### Calculated density of states near the Fermi level and work function for films with (001) faces

The table below lists the density of states near the Fermi level and work function of 7 films with (001) faces, all calculated with PBE+rVV10L in VASP 6.6.1. The crystal structures had been relaxed with PBE before these calculations.

```
crystal	crystal structure	film	DOS within 0.2 eV of the Fermi level (states/eV per atom)	work function (eV)
ScSb(001)	rock salt	17.6 Å	0.2	4.4
Tc(001)	fcc	3.9 Å	1.3	4.3
NbCrP(001)	Pnma	3.7 Å	1.0	4.2
Al2Cu2Pt(001)	–	13 Å, Cu at the surface	0.3	3.9
TiAl4(001)	–	10 Å, Al at the surface	0.6	3.8
TiN(001)	rock salt	4.3 Å	0.6	2.7
ZrHf2CN2(001)	I4/mmm	13.9 Å	0.3	2.6
```

The work function is largest for ScSb(001), at 4.4 eV, and smallest for ZrHf2CN2(001), at 2.6 eV. We looked for a link between the work function and the density of states near the Fermi level in this table and found none that is clear.